The shear modulus, minimum optical phonon frequency, Debye temperature and density of 14 crystals that contain tantalum in this table come from MACE-MPA-0 calculations in MACE 0.3.16.

```json
[
  {"crystal": "HfTaNb5N7", "structure": "Cm", "shear modulus (GPa)": 84, "min. optical phonon at Γ (cm⁻¹)": 62.1, "elastic Debye temperature (K)": 439.64, "density (g/cm³)": 9.8},
  {"crystal": "Ta3Si4Ge2", "structure": "Fmm2", "shear modulus (GPa)": 107, "min. optical phonon at Γ (cm⁻¹)": 91.5, "elastic Debye temperature (K)": 442.37, "density (g/cm³)": 9.7},
  {"crystal": "ScTaGa2Pt2", "structure": "Pmc2_1", "shear modulus (GPa)": 57, "min. optical phonon at Γ (cm⁻¹)": 59.1, "elastic Debye temperature (K)": 279.01, "density (g/cm³)": 12.6},
  {"crystal": "TaNb3N4", "structure": "Cm", "shear modulus (GPa)": 157, "min. optical phonon at Γ (cm⁻¹)": 128.1, "elastic Debye temperature (K)": 600.16, "density (g/cm³)": 9.8},
  {"crystal": "Na2TaAsO6", "structure": "R-3", "shear modulus (GPa)": 55, "min. optical phonon at Γ (cm⁻¹)": 49.8, "elastic Debye temperature (K)": 456.33, "density (g/cm³)": 6.0},
  {"crystal": "TaNb7C4N4", "structure": "C2", "shear modulus (GPa)": 108, "min. optical phonon at Γ (cm⁻¹)": 117.1, "elastic Debye temperature (K)": 530.18, "density (g/cm³)": 8.6},
  {"crystal": "TaW2CN2", "structure": "Amm2", "shear modulus (GPa)": 163, "min. optical phonon at Γ (cm⁻¹)": 107.5, "elastic Debye temperature (K)": 491.63, "density (g/cm³)": 15.8},
  {"crystal": "TaReTe2S2", "structure": "Imm2", "shear modulus (GPa)": 24, "min. optical phonon at Γ (cm⁻¹)": 61.9, "elastic Debye temperature (K)": 201.81, "density (g/cm³)": 8.2},
  {"crystal": "Ta2VMoC2", "structure": "P3m1", "shear modulus (GPa)": 117, "min. optical phonon at Γ (cm⁻¹)": 68.6, "elastic Debye temperature (K)": 455.05, "density (g/cm³)": 11.5},
  {"crystal": "Ta5V5N12", "structure": "P321", "shear modulus (GPa)": 117, "min. optical phonon at Γ (cm⁻¹)": 65.9, "elastic Debye temperature (K)": 528.24, "density (g/cm³)": 9.8},
  {"crystal": "ZrHf6TaN8", "structure": "Fmm2", "shear modulus (GPa)": 149, "min. optical phonon at Γ (cm⁻¹)": 105.8, "elastic Debye temperature (K)": 495.59, "density (g/cm³)": 13.1},
  {"crystal": "ZrTa5N6", "structure": "C2/m", "shear modulus (GPa)": 80, "min. optical phonon at Γ (cm⁻¹)": -81.4, "elastic Debye temperature (K)": 368.54, "density (g/cm³)": 13.2},
  {"crystal": "LuYTaNbO8", "structure": "P2", "shear modulus (GPa)": 58, "min. optical phonon at Γ (cm⁻¹)": 88.8, "elastic Debye temperature (K)": 400.45, "density (g/cm³)": 7.4},
  {"crystal": "TaNbO4", "structure": "P-42_1m", "shear modulus (GPa)": 74, "min. optical phonon at Γ (cm⁻¹)": 96.6, "elastic Debye temperature (K)": 450.82, "density (g/cm³)": 7.7}
]
```

The highest minimum optical phonon frequency belongs to TaNb3N4 (128.1 cm⁻¹), the lowest to ZrTa5N6 (−81.4 cm⁻¹). Crystals with a higher minimum optical phonon frequency mostly have a higher shear modulus as well. TaNbO4 does not fit this trend. Its minimum optical phonon frequency is higher than that of Ta5V5N12 (96.6 cm⁻¹ against 65.9 cm⁻¹), yet its shear modulus is lower (74 GPa against 117 GPa). HfTaNb5N7 and TaReTe2S2 have nearly the same minimum optical phonon frequency, 62.1 cm⁻¹ and 61.9 cm⁻¹, but their shear modulus differs clearly: 84 GPa against 24 GPa.

The table lists imaginary phonon frequencies as negative numbers. Any negative value shows that this form of the structure is not stable.